**Results for crystals of space group P6/mmm: Fermi velocity, volume per atom and density**

For 10 crystals of space group P6/mmm, the table gives the Fermi velocity, volume per atom and density as we calculate them with r2SCAN, using the unnamed plane-wave code. The formula alone gives the mean atomic mass, so this column is not a calculated result.

| crystal | mean Fermi velocity (×10⁵ m/s) | volume per atom (Å³) | density (g/cm³) | mean atomic mass (u) |
|---|---|---|---|---|
| In2Bi | 10.35 | 29.0 | 8.38 | 146.21 |
| KAu2 | 10.62 | 27.9 | 8.58 | 144.35 |
| BaGa2 | 3.37 | 28.8 | 5.31 | 92.26 |
| TaP2 | 7.55 | 14.6 | 9.22 | 80.97 |
| SrGe2 | 7.36 | 25.6 | 5.03 | 77.63 |
| BaSi2 | 5.86 | 25.0 | 4.28 | 64.50 |
| CaZn2 | 6.65 | 21.5 | 4.40 | 56.95 |
| MnB2 | 3.45 | 7.9 | 5.38 | 25.52 |
| VB2 | 5.11 | 7.8 | 5.18 | 24.19 |
| MgB2 | 8.78 | 9.5 | 2.66 | 15.31 |

Sorting the rows by density shows that the mean atomic mass mostly grows along with it, so a higher density tends to mean a higher mean atomic mass. The tendency does not hold for MnB2 and SrGe2. Although MnB2 has the higher density of the two, 5.38 g/cm³ against 5.03 g/cm³, its mean atomic mass of 25.52 u is lower than the 77.63 u of SrGe2.

Density divides mean atomic mass by volume per atom, and SrGe2 loses on volume: 25.6 Å³ against 7.9 Å³ for MnB2. That is why it is less dense despite its heavier atoms. The density ranges from 2.66 g/cm³ for MgB2 to 9.22 g/cm³ for TaP2. With almost equal density, 5.31 g/cm³ for BaGa2 and 5.38 g/cm³ for MnB2, the two crystals still differ clearly in mean atomic mass (92.26 u and 25.52 u). The 3 crystals that contain boron have a mean density of 4.41 g/cm³, the others one of 6.46 g/cm³.